### Minimum direct gap and electron affinity in a set of films with (11-20) faces

To get a feel for how such data can be read, we start from a table of 18 films with (11-20) faces. Their minimum direct gap and electron affinity were calculated with HSE06+D3(BJ) in VASP. The geometry of each crystal was taken from a previous relaxation, which used PBEsol as its method.

```
crystal             crystal structure    film  minimum direct gap (eV)  electron affinity (eV)
InN(11-20)                   wurtzite   7.1 Å                     1.41                    4.62
AlGaSbP(11-20)                   P3m1   6.1 Å                     1.43                    4.41
Ga3AlAs4(11-20)                  P3m1   6.0 Å                     1.51                    4.28
GaInSb2(11-20)                    R3m   8.9 Å                     1.53                    3.66
AlGa2InSb4(11-20)                P3m1   8.8 Å                     1.80                    3.70
SrCaO2(11-20)                   P-6m2   6.8 Å                     1.82                    1.14
LiInTe2(11-20)                   P3m1   9.0 Å                     1.87                    4.19
HgCdTe2(11-20)                   P3m1   9.2 Å                     1.89                    3.77
Al4C3(11-20)                     R-3m   8.3 Å                     1.91                    3.54
GaInSbP(11-20)                   P3m1   8.4 Å                     1.93                    3.61
CdHgTeSe(11-20)                   R3m   4.5 Å                     2.25                    3.55
Cd2HgSeS2(11-20)                 P3m1   6.3 Å                     2.27                    3.97
Al2PN(11-20)                     P3m1   5.2 Å                     2.49                    3.57
AlTlAsP(11-20)                   P3m1   4.1 Å                     2.61                    3.56
ZnSe(11-20)                  wurtzite  11.9 Å                     3.05                    3.33
Li2Ag2BrCl3(11-20)                R3m   9.5 Å                     3.76                    3.41
CdZnS2(11-20)                    P3m1   3.9 Å                     3.79                    3.12
MgO(11-20)                   wurtzite   8.3 Å                     4.58                    2.16
```

As a rule of thumb for this table, a larger electron affinity mostly comes with a smaller minimum direct gap, even if not every pair of crystals follows it. We should not expect the rule to hold for every pair. For Al2PN(11-20) and SrCaO2(11-20), the electron affinity values are 3.57 eV and 1.14 eV, so Al2PN(11-20) has the larger one, but the minimum direct gap values are 2.49 eV and 1.82 eV, and the minimum direct gap of Al2PN(11-20) is larger.